The effective hole mass, volume per atom and effective electron mass of crystals of space group Pm

The table lists the calculated effective hole mass, volume per atom and effective electron mass of 9 crystals of space group Pm, obtained at the PBEsol level with Quantum ESPRESSO.

| crystal | hole mass (mₑ) | volume per atom (Å³) | electron mass (mₑ) |
|---|---|---|---|
| AlIn3P4 | 0.2 | 24.0 | 0.103 |
| ZnCd3S4 | 0.4 | 23.3 | 0.129 |
| Zn3CdSeS3 | 0.4 | 21.2 | 0.137 |
| MgZnO2 | 0.9 | 11.8 | 0.260 |
| Ga4TeSeS2 | 0.7 | 25.6 | 0.314 |
| Al3In2B3N8 | 0.6 | 9.6 | 0.323 |
| Sc3Al3GaBN8 | 1.6 | 11.4 | 0.324 |
| Si2GeN4 | 1.2 | 11.1 | 0.418 |
| Sc2GaBN4 | 1.2 | 10.3 | 0.789 |

Where the effective electron mass was larger, the volume per atom was usually smaller. The tendency did not hold for Ga4TeSeS2 and ZnCd3S4. Although Ga4TeSeS2 had the larger effective electron mass, 0.314 mₑ against 0.129 mₑ, its volume per atom was larger (25.6 Å³ against 23.3 Å³).